Table of calculated bulk modulus, shear modulus and elastic constant C44: crystals of space group F-43m

This table gives calculated values, not measured ones: the bulk modulus, shear modulus and elastic constant C44 of 14 crystals of space group F-43m, obtained with PET-OMat-S in UPET 0.3.1.

```
crystal    bulk modulus (GPa)  shear modulus (GPa)  C44 (GPa)
BaLiTiH6                30.64                   16      20.87
ErYZnCd                 55.80                   28      36.44
ReTeS                   72.20                   42      50.54
GdAgHgPt                81.00                    6      13.91
Li2AlPt                 83.70                   37      57.49
NaLiZr4O8               99.46                   38      50.28
ScZrGaAu                99.75                   18      43.82
LaGdPd4                111.75                   34      42.38
AlCu2Ag                116.38                   25      70.87
ZrHfAlPt               118.20                    5       2.60
MgSc4NiO8              143.16                   64      83.54
CoCuAgMo               169.31                   35      71.55
TiAlWMo                189.64                   50      94.94
TaReW2                 283.46                  136     127.94
```

Crystals with a higher elastic constant C44 mostly have a higher shear modulus as well. The tendency does not hold between AlCu2Ag and NaLiZr4O8: the elastic constant C44 is 70.87 GPa for AlCu2Ag and 50.28 GPa for NaLiZr4O8, but the shear modulus is 25 GPa for AlCu2Ag and 38 GPa for NaLiZr4O8, so AlCu2Ag has the lower shear modulus.